Calculated values of band gap, density of states near the Fermi level and surface energy for films with (11-20) faces that contain yttrium

In the table that follows, 8 films with (11-20) faces that contain yttrium are listed together with their band gap, density of states near the Fermi level and surface energy. These values were not measured but calculated, with PBEsol in VASP 6.6.1.

| crystal | crystal structure | film | band gap (eV) | DOS within 0.2 eV of the Fermi level (states/eV per atom) | surface energy (J/m²) |
|---|---|---|---|---|---|
| Y(11-20) | hcp | 9.0 Å | 0.0 | 1.95 | 1.12 |
| YSc(11-20) | WC type | 10.3 Å | 0.0 | 2.02 | 1.17 |
| Y2Sc2Si3(11-20) | P-6m2 | 9.4 Å | 0.0 | 0.76 | 1.13 |
| Y2MgC2(11-20) | P-6m2 | 5.6 Å | 0.0 | 0.55 | 1.34 |
| LaY2(11-20) | P-6m2 | 5.4 Å | 0.0 | 2.03 | 1.03 |
| YSi2(11-20) | P6/mmm | 6.1 Å | 0.0 | 0.39 | 0.83 |
| LuYPCl(11-20) | R3m | 7.8 Å | 0.0 | 0.52 | 1.15 |
| LaY(11-20) | WC type | 7.2 Å | 0.0 | 1.65 | 0.95 |

No clear relation between the density of states near the Fermi level and the surface energy appeared in this table. Of all the crystals listed, Y2MgC2(11-20) had the highest surface energy and YSi2(11-20) the lowest.